This table holds electron affinity, band gap and ionisation energy of 17 films with (010) faces, each computed with PBE using GPAW with local orbitals. Geometries come from an earlier relaxation with PBEsol.

```
crystal	crystal structure	film	electron affinity (eV)	band gap (eV)	ionisation energy (eV)
Hf2WO6(010)	–	8 Å, W at the surface	4.029	1.503	5.532
Pb3TeSe2(010)	P2_1/m	6.6 Å	3.789	0.544	4.333
Al2GaAsP2(010)	Imm2	17.6 Å	4.247	0.970	5.217
OsSbSe(010)	P2_1/c	12.6 Å	4.414	0.238	4.652
Al2GaInP4(010)	Cm	5.9 Å	4.884	0.521	5.405
Cu2BrCl(010)	Pmc2_1	19.9 Å	3.728	0.637	4.365
Hf2TiO6(010)	–	8 Å, Ti at the surface	2.620	2.240	4.860
Ta2O5(010)	Cmmm	13.0 Å	4.836	0.744	5.580
Si2GeN4(010)	P2_1/m	4.5 Å	5.055	0.692	5.747
ZrTiS4(010)	P2_1/m	3.7 Å	4.861	1.368	6.229
ZrHf2O6(010)	–	8 Å, Zr at the surface	1.594	2.015	3.609
ScAl2InN4(010)	–	12 Å, Sc at the surface	2.299	1.266	3.566
InAlN2(010)	–	12 Å, In at the surface	4.092	1.010	5.102
ZrHfO4(010)	Pmmn	8.9 Å	2.238	2.975	5.214
HfO2(010)	–	8 Å, Hf at the surface	1.850	1.913	3.764
Al3Ga2As2P3(010)	Cm	7.8 Å	4.113	1.228	5.341
Sc2TiSiO7(010)	Cm	13.0 Å	2.517	3.719	6.236
```

The band gap ranges from 0.238 eV for OsSbSe(010) to 3.719 eV for Sc2TiSiO7(010). In most cases a larger electron affinity comes with a smaller band gap. ZrTiS4(010) and Pb3TeSe2(010) run against this: ZrTiS4(010) has the larger electron affinity (4.861 eV against 3.789 eV), yet its band gap is larger, 1.368 eV against 0.544 eV. A further exception: Si2GeN4(010) has the larger electron affinity (5.055 eV against 4.414 eV), yet its band gap is larger than that of OsSbSe(010) (0.692 eV against 0.238 eV). Averaged over the 7 crystals that contain oxygen, the band gap is 2.158 eV, against 0.847 eV for the remaining ones.